# Effective electron mass, band gap and effective hole mass across crystals of space group R3m that contain tellurium

We run GLLB-SC calculations in GPAW on 6 crystals of space group R3m that contain tellurium and collect their effective electron mass, band gap and effective hole mass in the table below. Before these calculations, we relax the crystal structures with a different method, PBEsol.

| crystal | electron mass (mₑ) | band gap (eV) | hole mass (mₑ) |
|---|---|---|---|
| MgZnTeSe | 0.15 | 2.87 | 0.29 |
| MgCdTe2 | 0.14 | 2.41 | 0.32 |
| ZnCdTeSe | 0.10 | 1.48 | 0.22 |
| ZnCdTe2 | 0.10 | 1.43 | 0.21 |
| GeSnTeSe | 0.34 | 0.38 | 0.10 |
| GeSnTeS | 0.15 | 0.37 | 0.09 |

Effective hole mass and band gap tend to move together here: a larger effective hole mass usually comes with a larger band gap. MgCdTe2 breaks this: its effective hole mass is 0.32 mₑ against 0.29 mₑ for MgZnTeSe, so it has the larger effective hole mass, yet its band gap of 2.41 eV is smaller than the 2.87 eV of MgZnTeSe.

If we scan the band gap column, MgZnTeSe comes out on top and GeSnTeS ends up at the bottom. Group the 3 crystals that contain zinc together, and their mean band gap comes to 1.93 eV. The rest come to 1.05 eV.

Keep in mind that calculations like these cannot show whether every one of these crystals can be made. Some exist only on paper.